## Computed volume per atom and density of crystals of space group C2/c

Listed here are 11 crystals of space group C2/c together with their volume per atom and density. The calculations used PET-OMAD-S as implemented in UPET 0.3.1. The mean atomic mass follows directly from each formula and is not a result of the calculations.

<table>
<tr><th>crystal</th><th>mean atomic mass (u)</th><th>volume per atom (Å³)</th><th>density (g/cm³)</th></tr>
<tr><td>Li3HF2</td><td>10.0</td><td>8.0</td><td>2.1</td></tr>
<tr><td>Li2CO3</td><td>12.3</td><td>9.7</td><td>2.1</td></tr>
<tr><td>Hf4CN3</td><td>96.0</td><td>11.6</td><td>13.8</td></tr>
<tr><td>Ni5Ge3</td><td>63.9</td><td>12.0</td><td>8.9</td></tr>
<tr><td>YNbO4</td><td>41.0</td><td>12.1</td><td>5.6</td></tr>
<tr><td>Si2SnO6</td><td>30.1</td><td>12.2</td><td>4.1</td></tr>
<tr><td>Si5C3</td><td>22.1</td><td>12.6</td><td>2.9</td></tr>
<tr><td>BaC2</td><td>53.8</td><td>22.7</td><td>3.9</td></tr>
<tr><td>Na3Bi2</td><td>97.4</td><td>30.1</td><td>5.4</td></tr>
<tr><td>K3Bi2</td><td>107.1</td><td>40.2</td><td>4.4</td></tr>
<tr><td>Rb3Bi2</td><td>134.9</td><td>45.1</td><td>5.0</td></tr>
</table>

Rb3Bi2 and Li3HF2 mark the two ends of the range in volume per atom, with 45.1 Å³ and 8.0 Å³. As a rule, the entries with a larger volume per atom are also those with a higher mean atomic mass. Compare Si5C3 with Hf4CN3. Si5C3 has the larger volume per atom, 12.6 Å³ against 11.6 Å³, and still its mean atomic mass of 22.1 u is lower than the 96.0 u of Hf4CN3. The volume per atom increases step by step along Na3Bi2 30.1 Å³, K3Bi2 40.2 Å³, Rb3Bi2 45.1 Å³, in which a single element moves down its group. For the 3 entries that contain bismuth, the mean volume per atom comes to 38.5 Å³, while the rest come to 12.6 Å³.